The following table holds density of states near the Fermi level and substitution energy of 20 aluminium-doped crystals, as computed with PBEsol in VASP 6.6.1.

```
crystal,crystal structure,defect,DOS within 0.4 eV of the Fermi level (states/eV per atom),substitution energy (eV)
WSiC2,R3m,"Al-doped, cell of 28 atoms",0.374,0.166
RuB2,Pmmn,"Al-doped, cell of 24 atoms",0.273,2.039
CrMo3N4,P-3m1,"Al-doped, cell of 32 atoms",0.458,-0.470
Ni2Pd2SiGe3,Pm,"Al-doped, cell of 32 atoms",0.316,-0.250
Si5GeSn2,R3m,"Al-doped, cell of 32 atoms",0.136,0.316
Ni2Si,Pnma,"Al-doped, cell of 24 atoms",0.421,0.733
Ru2SiGe,P4/mmm,"Al-doped, cell of 32 atoms",0.191,-1.185
ZnCu,R-3m,"Al-doped, cell of 32 atoms",0.264,-0.177
PdPt3Si4,Pm,"Al-doped, cell of 32 atoms",0.233,-0.778
LaB6,Pm-3m,"Al-doped, cell of 28 atoms",0.135,3.804
Hf3Ge2,P4/mbm,"Al-doped, cell of 30 atoms",0.654,1.093
CaPd5Se,P4/mmm,"Al-doped, cell of 28 atoms",0.364,-0.425
NiSi,Pmmn,"Al-doped, cell of 32 atoms",0.255,-0.160
Li5In4,P-3m1,"Al-doped, cell of 36 atoms",0.175,0.430
ReB2,P6_3/mmc,"Al-doped, cell of 24 atoms",0.227,3.418
Mg4GaBi,R-3m,"Al-doped, cell of 24 atoms",0.211,0.558
Ge3Sn2,Cm,"Al-doped, cell of 30 atoms",0.130,0.289
FeIr4,I4/m,"Al-doped, cell of 30 atoms",0.922,-1.226
Ti3IrSi4,Pm,"Al-doped, cell of 32 atoms",0.560,0.748
TaGe2,P6_222,"Al-doped, cell of 27 atoms",0.317,-0.237
```

The density of states near the Fermi level is highest for Al-doped FeIr4 (0.922 states/eV per atom) and lowest for Al-doped Ge3Sn2 (0.130 states/eV per atom). For this set, knowing the substitution energy tells us little about the density of states near the Fermi level.